Calculated work function, surface energy, density of states near the Fermi level and mean nearest-neighbour distance for films that contain nitrogen

The table lists work function, surface energy, density of states near the Fermi level and mean nearest-neighbour distance for 14 films that contain nitrogen. We compute every value with PBE, running Quantum ESPRESSO.

```
crystal           crystal structure    film  work function (eV)  surface energy (J/m²)  DOS within 0.2 eV of the Fermi level (states/eV per atom)  mean nearest-neighbour distance (Å)
TiN(001)                  rock salt   6.4 Å               2.877                  1.239                                                        0.4                                2.061
HfTi4N5(001)                   I4/m   8.7 Å               2.648                  1.316                                                        0.5                                2.048
HfNbCN(110)                  P4/mmm   9.0 Å               3.012                  1.440                                                        0.5                                2.163
Zr3CN2(010)                    Immm   4.6 Å               2.416                  1.543                                                        0.5                                2.224
Nb4CN2(100)                  I4/mmm   4.4 Å               3.309                  1.568                                                        0.6                                2.154
Zr3Ti2N5(100)                  C2/m   3.5 Å               3.270                  1.824                                                        0.6                                2.050
Hf4CN(010)                     Cmmm  11.4 Å               3.473                  2.111                                                        0.7                                2.237
HfNbN2(11-20)                 P-6m2   6.1 Å               3.943                  2.277                                                        0.5                                2.101
TiNb2MoN4(11-20)              P-6m2   4.4 Å               3.567                  2.371                                                        0.5                                2.039
HfN(110)                  rock salt  12.8 Å               3.771                  2.658                                                        0.5                                2.213
TaNbCN(11-20)                  P3m1   9.0 Å               4.178                  2.675                                                        0.6                                2.146
Nb5VN3(010)                      Cm  13.7 Å               3.816                  2.682                                                        0.7                                2.077
NbMoCN(11-20)                P6_3mc   4.4 Å               3.849                  2.864                                                        0.7                                2.069
Ti4CN3(11-20)                  R-3m   7.5 Å               3.334                  2.881                                                        0.4                                2.036
```

When the work function goes up, the surface energy mostly goes up with it. One exception shows up with HfNbN2(11-20) and Ti4CN3(11-20): HfNbN2(11-20) has the larger work function (3.943 eV against 3.334 eV), and still its surface energy is lower, 2.277 J/m² against 2.881 J/m².